We calculate the minimum direct gaps of 8 crystals of space group C2/m with AM05, using Quantum ESPRESSO, and collect the values in the table below. Before these calculations, we relax all crystal structures with PBE. Unlike the other columns, the mean atomic mass requires no calculation beyond the formula.

| crystal | mean atomic mass (u) | minimum direct gap (eV) |
|---|---|---|
| V2Zn2O7 | 31.33 | 2.49 |
| LuScO3 | 53.58 | 3.84 |
| TaVO5 | 44.56 | 1.70 |
| In2Si2O7 | 36.16 | 2.64 |
| Lu2Si2O7 | 47.10 | 4.88 |
| MgPbC2N4 | 38.94 | 1.59 |
| Sc2Si2O7 | 23.46 | 4.50 |
| Ta2Zn2O7 | 54.97 | 3.48 |

The minimum direct gap does not follow the mean atomic mass in any clear way here. MgPbC2N4 marks the lower end of the minimum direct gap values with 1.59 eV, and Lu2Si2O7 the upper end with 4.88 eV.